Crystals of space group P3m1 that contain germanium: calculated formation energy and volume per atom

We calculate the formation energy and volume per atom of 14 crystals of space group P3m1 that contain germanium with PBE, using CP2K, and collect the results in the table below. Note the difference in origin: the calculations give the other values, while the formula gives the mean atomic mass.

\begin{tabular}{lrrr}
\hline
crystal & mean atomic mass (u) & formation energy (eV/atom) & volume per atom (Å³) \\
\hline
GePb3C2 & 119.71 & 1.171 & 24.2 \\
HfSi5Ge3C3 & 47.74 & 0.137 & 15.3 \\
GeSnPb2 & 151.44 & 0.260 & 36.8 \\
Li18Si3Ge5 & 22.01 & -0.313 & 15.5 \\
Si4GeC5 & 24.50 & -0.121 & 10.8 \\
Si2GeSnC2 & 45.26 & 0.414 & 15.9 \\
Ge3Sn2Pb3 & 134.61 & 0.227 & 34.5 \\
Si4Ge2SnC & 48.54 & 0.362 & 20.3 \\
Si4GeSn & 50.61 & 0.125 & 23.5 \\
Ge11Pb & 83.84 & 0.092 & 25.4 \\
Si5Ge4Sn3 & 65.59 & 0.140 & 25.4 \\
Si4Ge5Sn2C & 60.41 & 0.363 & 22.6 \\
SiGe2Sn3 & 88.25 & 0.141 & 29.7 \\
CoNiRuGe6 & 72.72 & -0.065 & 16.4 \\
\hline
\end{tabular}

As the volume per atom rises, the mean atomic mass tends to rise too. Si4GeSn and CoNiRuGe6 go against the tendency. The volume per atom of Si4GeSn is larger (23.5 Å³, compared with 16.4 Å³), and still its mean atomic mass is lower: 50.61 u compared with 72.72 u. The volume per atom is largest for GeSnPb2, at 36.8 Å³, and smallest for Si4GeC5, at 10.8 Å³. Split the table into the 4 crystals that contain lead and the rest. The mean volume per atom is 30.2 Å³ in the first group and 19.5 Å³ in the second.